Crystals of space group P6_3/mcm: elastic constant C11, Poisson's ratio and elastic constant C12

This table brings together 16 crystals of space group P6_3/mcm and reports their elastic constant C11, Poisson's ratio and elastic constant C12, which we compute with MACE-MPA-0 in MACE.

```json
[
  {"crystal": "Ba3P", "C11 (GPa)": 11.0, "Poisson's ratio": 0.3011, "C12 (GPa)": 4},
  {"crystal": "Ta3SnTe6", "C11 (GPa)": 84.5, "Poisson's ratio": 0.2389, "C12 (GPa)": 18},
  {"crystal": "Li2CS3", "C11 (GPa)": 86.0, "Poisson's ratio": 0.2721, "C12 (GPa)": 39},
  {"crystal": "Ta3SnSe6", "C11 (GPa)": 123.3, "Poisson's ratio": 0.2701, "C12 (GPa)": 41},
  {"crystal": "Sc5FeSb3", "C11 (GPa)": 133.1, "Poisson's ratio": 0.2777, "C12 (GPa)": 59},
  {"crystal": "Ca6GaN5", "C11 (GPa)": 144.0, "Poisson's ratio": 0.3286, "C12 (GPa)": 59},
  {"crystal": "Sc5NiSb3", "C11 (GPa)": 140.1, "Poisson's ratio": 0.2691, "C12 (GPa)": 60},
  {"crystal": "Sc5CoSb3", "C11 (GPa)": 134.6, "Poisson's ratio": 0.2820, "C12 (GPa)": 60},
  {"crystal": "Sc5PtSb3", "C11 (GPa)": 143.8, "Poisson's ratio": 0.2685, "C12 (GPa)": 61},
  {"crystal": "Zr5Bi3P", "C11 (GPa)": 207.3, "Poisson's ratio": 0.2414, "C12 (GPa)": 73},
  {"crystal": "Zr5Bi3Sb", "C11 (GPa)": 172.4, "Poisson's ratio": 0.2910, "C12 (GPa)": 73},
  {"crystal": "Zr5Bi3As", "C11 (GPa)": 212.1, "Poisson's ratio": 0.2577, "C12 (GPa)": 74},
  {"crystal": "Hf3Cr2Al3", "C11 (GPa)": 205.0, "Poisson's ratio": 0.2983, "C12 (GPa)": 110},
  {"crystal": "Zr3Ta2Si3", "C11 (GPa)": 313.5, "Poisson's ratio": 0.2796, "C12 (GPa)": 128},
  {"crystal": "Zr3Mo2Si3", "C11 (GPa)": 300.1, "Poisson's ratio": 0.3009, "C12 (GPa)": 135},
  {"crystal": "Ti3V2Ge3", "C11 (GPa)": 282.2, "Poisson's ratio": 0.3036, "C12 (GPa)": 155}
]
```

At the top of the range in elastic constant C12 stands Ti3V2Ge3 with 155 GPa. At the bottom stands Ba3P with 4 GPa. A higher elastic constant C11 usually goes with a higher elastic constant C12, although the trend is not strict. One exception involves Ca6GaN5 and Sc5NiSb3. Although Ca6GaN5 has the higher elastic constant C11, with 144.0 GPa against 140.1 GPa, its elastic constant C12 of 59 GPa is lower than that of Sc5NiSb3, 60 GPa. The comparison of Zr3Ta2Si3 with Ti3V2Ge3 gives a further counterexample. Here Zr3Ta2Si3 has the higher elastic constant C11 (313.5 GPa against 282.2 GPa), and its elastic constant C12 nonetheless is lower (128 GPa against 155 GPa). The elastic constant C12 shows no steady trend as one element descends its group: Zr5Bi3P 73 GPa, Zr5Bi3As 74 GPa, Zr5Bi3Sb 73 GPa.